**A computational survey of surface energy and mean nearest-neighbour distance in films with (111) faces**

For 11 films with (111) faces, the surface energy and mean nearest-neighbour distance given below were computed with UPET at the PET-OMAD-S level.

\begin{tabular}{lrrrr}
\hline
crystal & crystal structure & film & surface energy (J/m²) & mean nearest-neighbour distance (Å) \\
\hline
Al2Au(111) & antifluorite & 13.9 Å & 1.1 & 2.579 \\
Ti3Sn(111) & Cu3Au type & 4.8 Å & 1.5 & 2.733 \\
Pt(111) & fcc & 6.9 Å & 1.6 & 2.768 \\
Mo(111) & bcc & 4.6 Å & 3.3 & 2.451 \\
Au3Pd(111) & Cu3Au type & 9.5 Å & 1.1 & 2.819 \\
Rb2SnCl6(111) & Fm-3m & 17.5 Å & 0.0 & 2.679 \\
YGa3(111) & Cu3Au type & 14.6 Å & 1.0 & 2.915 \\
LuIn3(111) & Cu3Au type & 10.4 Å & 0.7 & 3.138 \\
TiPt3(111) & Cu3Au type & 13.5 Å & 1.8 & 2.657 \\
CaCl2(111) & fluorite & 7.6 Å & 0.2 & 2.852 \\
V(111) & bcc & 16.2 Å & 2.8 & 2.465 \\
\hline
\end{tabular}

- Of all entries, LuIn3(111) shows the largest mean nearest-neighbour distance, 3.138 Å, whereas the mean nearest-neighbour distance of Mo(111), 2.451 Å, is the smallest.
- A higher surface energy is, for the most part, accompanied by a smaller mean nearest-neighbour distance.
- One departure from the trend concerns Au3Pd(111) and Rb2SnCl6(111): the surface energy of Au3Pd(111) is higher (1.1 J/m² versus 0.0 J/m²), yet its mean nearest-neighbour distance (2.819 Å) is larger than that of Rb2SnCl6(111) (2.679 Å).